This table covers 7 crystals of space group P-3m1. Listed are mean nearest-neighbour distance and bulk modulus, calculated at the PBEsol level with GPAW 26.7.0.

| crystal | mean nearest-neighbour distance (Å) | bulk modulus (GPa) |
|---|---|---|
| KTlBr2 | 3.274 | 18 |
| Sn3SeS2 | 2.888 | 59 |
| BaPb2P2 | 2.864 | 33 |
| NbMo2 | 2.734 | 246 |
| Ge3Se2S | 2.728 | 69 |
| CrAgS2 | 2.476 | 99 |
| Ni2Ge3 | 2.453 | 130 |

The largest mean nearest-neighbour distance in the table belongs to KTlBr2 at 3.274 Å, the smallest to Ni2Ge3 at 2.453 Å. The table shows a tendency for bulk modulus to be lower where mean nearest-neighbour distance is larger. NbMo2 and CrAgS2 run against this tendency. NbMo2 has the larger mean nearest-neighbour distance, 2.734 Å against 2.476 Å, yet its bulk modulus is higher: 246 GPa against 99 GPa. A similar mean nearest-neighbour distance does not mean a similar bulk modulus: NbMo2 and Ge3Se2S have 2.734 Å and 2.728 Å, but 246 GPa and 69 GPa.